Computed values of band gap and elastic constant C44 for crystals of space group P3m1

In the following table I have gathered the band gap and elastic constant C44 of 6 crystals of space group P3m1, which were obtained from PBEsol calculations carried out in Quantum ESPRESSO.

```json
[
  {"crystal": "B3BiAs2", "band gap (eV)": 0.2, "C44 (GPa)": 84.64},
  {"crystal": "TiAlCu", "band gap (eV)": 0.0, "C44 (GPa)": 44.30},
  {"crystal": "CdGeN2", "band gap (eV)": 0.0, "C44 (GPa)": 40.97},
  {"crystal": "InSiCN", "band gap (eV)": 1.5, "C44 (GPa)": 72.84},
  {"crystal": "Al3P2N", "band gap (eV)": 0.0, "C44 (GPa)": 42.30},
  {"crystal": "InB2N3", "band gap (eV)": 0.5, "C44 (GPa)": 97.67}
]
```

There is a tendency in the table for a larger band gap to go together with a higher elastic constant C44, even if not every crystal fits it. An example that breaks the trend is InSiCN, whose band gap of 1.5 eV is larger than the 0.2 eV of B3BiAs2, but whose elastic constant C44 of 72.84 GPa is lower than the 84.64 GPa of B3BiAs2.